SIESTA 5.4.2 was used to compute the electron affinity and ionisation energy of 9 films with (10-10) faces with AM05. The table collects the results. The atom positions and cell shapes come from an earlier relaxation with PBEsol.

```
crystal            crystal structure                     film  electron affinity (eV)  ionisation energy (eV)
BeO(10-10)                  wurtzite                    9.3 Å                    1.24                   7.446
ScNbC2(10-10)                   R-3m                    3.7 Å                    3.15                   3.298
SiGe(10-10)                 wurtzite          6.8 Å, H-capped                    3.29                   4.422
AlSb(10-10)                 wurtzite                   11.3 Å                    3.60                   4.666
Ga3AsP2(10-10)                     –  10 Å, As at the surface                    3.66                   4.657
GaP(10-10)                         –   10 Å, P at the surface                    3.72                   5.107
AlP(10-10)                  wurtzite                    6.7 Å                    3.77                   5.552
In6SbAs3P2(10-10)               P31m                    6.4 Å                    4.03                   5.048
Ga3P2N(10-10)                      –   10 Å, N at the surface                    4.05                   4.915
```

There is no obvious pattern between the electron affinity and the ionisation energy in these data. The ionisation energy ranges from 3.298 eV for ScNbC2(10-10) up to 7.446 eV for BeO(10-10).